For this table we took 10 crystals of space group F-43m and ran PBE calculations in SIESTA 5.4.2 to get their net spin moments per atom. The structures we used had already been relaxed with PBEsol, a different method from the one used here. The mean atomic mass in the table was not a calculated result. It followed directly from the formula.

\begin{tabular}{lrr}
\hline
crystal & mean atomic mass (u) & net moment per atom (μB) \\
\hline
Al4CdCuO8 & 29.4 & 0.07 \\
ZnIn4NiO8 & 50.8 & 0.14 \\
MgMn4CuO8 & 31.1 & 0.65 \\
BaSrFeBiO6 & 58.6 & 0.30 \\
MnIn4FeO8 & 49.9 & 0.65 \\
InMo4Se8 & 87.0 & 0.00 \\
CsKMnH6 & 25.9 & 0.33 \\
GaMo4Se8 & 83.5 & 0.00 \\
AlMo4Se8 & 80.2 & 0.00 \\
Al4FeHgS8 & 44.3 & 0.29 \\
\hline
\end{tabular}

On the whole, net spin moment per atom and mean atomic mass pulled in opposite directions here. Where the net spin moment per atom was larger, the mean atomic mass was mostly lower. An exception we marked was BaSrFeBiO6. Its net spin moment per atom of 0.30 μB was larger than the 0.07 μB of Al4CdCuO8, but its mean atomic mass of 58.6 u came out higher than the 29.4 u of Al4CdCuO8. When we split the table, the 3 crystals that contain manganese averaged a net spin moment per atom of 0.54 μB and the rest one of 0.11 μB.